**Crystals of space group Pm-3m, volume per atom and density from calculation**

We report calculated volume per atom and density for 11 crystals of space group Pm-3m. Calculations used PBE+D3(BJ) in VASP 6.6.1. Mean atomic mass is determined by the formula and was not computed.

| crystal | volume per atom (Å³) | density (g/cm³) | mean atomic mass (u) |
|---|---|---|---|
| Ca | 40.17 | 1.7 | 40 |
| Hf | 23.81 | 12.4 | 178 |
| Cl | 22.45 | 2.6 | 35 |
| Na3TeH | 20.03 | 3.3 | 40 |
| Au | 19.98 | 16.4 | 197 |
| As | 19.45 | 6.4 | 75 |
| Ti3AlC | 14.10 | 4.3 | 37 |
| Li3BrO | 11.82 | 3.3 | 23 |
| C4F | 10.39 | 2.1 | 13 |
| CaB6 | 9.97 | 2.5 | 15 |
| C4N | 7.25 | 2.8 | 12 |

The data show a general trend of density rising with mean atomic mass. For Ca and C4N the trend does not hold: Ca has the higher mean atomic mass (40 u, 12 u for C4N), and its density of 1.7 g/cm³ is lower than the 2.8 g/cm³ of C4N. Ca is the less dense of the two even though its atoms are heavier. The reason is volume: its volume per atom is 40.17 Å³, compared with 7.25 Å³ for C4N, and density equals mean atomic mass divided by volume per atom.